Values of minimum direct gap and effective electron mass in crystals that contain lead

Here are 11 crystals that contain lead with their minimum direct gap and effective electron mass. The values were calculated with PBEsol, using FLEUR MaX-R8.1. The structures were not relaxed with the same method. That step had been done with PBE beforehand. Only the mean atomic mass is not a calculated value here. It is taken from the formula of each crystal.

| crystal | structure | minimum direct gap (eV) | mean atomic mass (u) | electron mass (mₑ) |
|---|---|---|---|---|
| PbTe | rock salt | 0.764 | 167 | 0.1 |
| PbS | rock salt | 0.387 | 120 | 0.1 |
| Cd2PbSe2S | I-4m2 | 1.001 | 104 | 0.3 |
| Ca2PbBr6 | P-3m1 | 3.314 | 85 | 0.7 |
| GePbCl4 | R-3m | 3.021 | 70 | 0.5 |
| BaPbF4 | R-3m | 4.843 | 70 | 0.6 |
| Zn4PbS5 | I-4m2 | 1.642 | 63 | 0.7 |
| Ba2TiPbO6 | Fm-3m | 1.325 | 63 | 0.4 |
| SrPbF4 | R-3m | 4.908 | 62 | 0.6 |
| PbTiO3 | R3m | 2.482 | 61 | 1.3 |
| MgPbO3 | R3c | 0.899 | 56 | 0.3 |

There is a tendency for a larger minimum direct gap to go with a larger effective electron mass. It is a tendency, not a strict rule. The tendency does not hold for SrPbF4 and PbTiO3. Although SrPbF4 has a larger minimum direct gap (4.908 eV against 2.482 eV), its effective electron mass (0.6 mₑ) is smaller than that of PbTiO3 (1.3 mₑ).